For 19 crystals of space group P2_1/c, the density and band gap were calculated with VASP at the PBE level. The results are given in the table. Unlike the other quantities, the mean atomic mass follows from the composition alone and was not obtained from the calculations.

| crystal | density (g/cm³) | band gap (eV) | mean atomic mass (u) |
|---|---|---|---|
| MgSiO3 | 3.097 | 4.6 | 20.08 |
| Li2ZnO2 | 3.442 | 2.3 | 22.25 |
| K6Si2O7 | 2.511 | 3.5 | 26.85 |
| Na2ZnO2 | 3.490 | 1.5 | 28.67 |
| MgSbF5 | 3.963 | 4.2 | 34.44 |
| Na2ZnS2 | 2.681 | 2.3 | 35.10 |
| TiSnO4 | 5.991 | 1.8 | 38.43 |
| HfSiO4 | 7.354 | 3.1 | 45.10 |
| SnPS3 | 3.364 | 1.8 | 49.17 |
| Ni2SiGe | 6.972 | 0.0 | 54.53 |
| GeSnN2 | 5.328 | 1.2 | 54.84 |
| AgP2 | 4.880 | 0.6 | 56.61 |
| WMoO4 | 8.465 | 0.0 | 57.30 |
| CuAgS2 | 4.960 | 0.0 | 58.88 |
| HfTaO4 | 9.459 | 0.0 | 70.57 |
| CoAgAs4 | 7.144 | 0.0 | 77.75 |
| BaPbS2 | 5.377 | 1.6 | 102.16 |
| PdPtGe2 | 11.070 | 0.0 | 111.69 |
| HfSe2 | 7.888 | 0.5 | 112.14 |

The mean atomic mass and the density are found to rise together in most cases. Not every pair fits. For CuAgS2 the mean atomic mass is 58.88 u and the density is 4.960 g/cm³. For HfSiO4 they are 45.10 u and 7.354 g/cm³. The density of CuAgS2 is lower, although its mean atomic mass is higher. Heavier atoms and a lower density are both found for CuAgS2 relative to HfSiO4. The explanation lies in the room the atoms take up: a volume per atom of 19.71 Å³ is obtained for CuAgS2, compared with 10.18 Å³ for HfSiO4. With density given by mean atomic mass over volume per atom, the volume difference determines the order. For AgP2 and WMoO4, the mean atomic mass is nearly identical (56.61 u and 57.30 u), but the density differs markedly (4.880 g/cm³ and 8.465 g/cm³). Band gaps calculated with PBE are usually smaller than measured ones.